For 11 crystals of space group R3m, the density and volume per atom given here were computed with PET-MAD-S 1.6, using UPET. Mean atomic masses are listed for reference. They follow from the formulas rather than from the calculations.

| crystal | density (g/cm³) | volume per atom (Å³) | mean atomic mass (u) |
|---|---|---|---|
| HgCdTe2 | 6.67 | 35.35 | 142.1 |
| SnPbP2 | 5.02 | 32.10 | 97.0 |
| YSc2GaN4 | 5.45 | 11.59 | 38.1 |
| SiGe2Pb | 5.97 | 26.46 | 95.1 |
| SiSnC2 | 5.38 | 13.18 | 42.7 |
| GaInBi2 | 7.09 | 35.26 | 150.6 |
| VAlC2 | 3.60 | 11.77 | 25.5 |
| AlBN2 | 3.35 | 8.17 | 16.5 |
| Tl8Te2SeC4S | 8.36 | 25.45 | 128.1 |
| SrAu4TeC | 11.10 | 21.69 | 145.0 |
| SiGe3Sn | 4.92 | 24.60 | 72.9 |

Of the crystals in the table, HgCdTe2 has the largest volume per atom, at 35.35 Å³, and AlBN2 has the smallest, at 8.17 Å³. Crystals with a larger volume per atom tend to have a higher mean atomic mass as well, though the trend is not strict. Compare SnPbP2 with SrAu4TeC. The former has the larger volume per atom, 32.10 Å³ against 21.69 Å³, but its mean atomic mass is lower, 97.0 u against 145.0 u.